For this table we calculated the net spin moment per atom and work function of 7 films that contain antimony, using r2SCAN as implemented in the unnamed code. We started from structures that had been relaxed with PBE.

```
crystal          crystal structure                     film  net moment per atom (μB)  work function (eV)
Mn4Al2BiSb(100)                  –  10 Å, Bi at the surface                      1.61               4.054
CaEuSb4(010)                     –   9 Å, Eu at the surface                      1.13               3.703
CrSb2(101)                  I4/mcm                    4.3 Å                      1.30               4.159
FeSb2(001)                       –   8 Å, Fe at the surface                      0.68               4.391
Mn4Al2PbSb(100)                  –  10 Å, Pb at the surface                      1.61               4.199
Mn2AlSb(100)                     –  10 Å, Sb at the surface                      1.57               4.285
Mn4Al2SbAs(100)                  –  10 Å, As at the surface                      1.58               4.173
```

The work function spans from 3.703 eV for CaEuSb4(010) up to 4.391 eV for FeSb2(001). If you compare work function with net spin moment per atom row by row, no consistent trend shows up.